Crystals of space group I4/mmm: density, volume per atom and minimum direct gap from calculation

VASP 6.6.1 calculations at the r2SCAN level supplied the density, volume per atom and minimum direct gap of the 9 crystals of space group I4/mmm collected here. The mean atomic mass is not a calculated result. It follows directly from the chemical formula.

| crystal | mean atomic mass (u) | density (g/cm³) | volume per atom (Å³) | minimum direct gap (eV) |
|---|---|---|---|---|
| Cs5Sr2Bi3 | 146.67 | 4.7 | 51.43 | 0.3 |
| Cs2BaSnBr2Cl4 | 82.35 | 3.4 | 40.61 | 3.6 |
| Ca3H2I4 | 69.98 | 3.0 | 39.12 | 3.2 |
| Ba2HfSe4 | 109.86 | 5.9 | 31.14 | 1.0 |
| SnPb2Se3 | 128.34 | 7.4 | 28.79 | 0.2 |
| NaAgS | 54.31 | 3.3 | 27.49 | 2.9 |
| Cd4CF4 | 59.74 | 7.3 | 13.62 | 2.1 |
| Cu2CN2 | 33.42 | 4.6 | 12.19 | 1.3 |
| Zn2CdO3 | 48.53 | 7.3 | 11.08 | 2.0 |

In most rows, volume per atom and mean atomic mass move together: a larger volume per atom usually comes with a higher mean atomic mass. The rule does not hold for every pair. Cs2BaSnBr2Cl4 has a larger volume per atom than SnPb2Se3 (40.61 Å³ against 28.79 Å³), yet a lower mean atomic mass (82.35 u against 128.34 u). Zn2CdO3 has the smallest volume per atom in the set, 11.08 Å³, while that of Cs5Sr2Bi3 is the largest, at 51.43 Å³.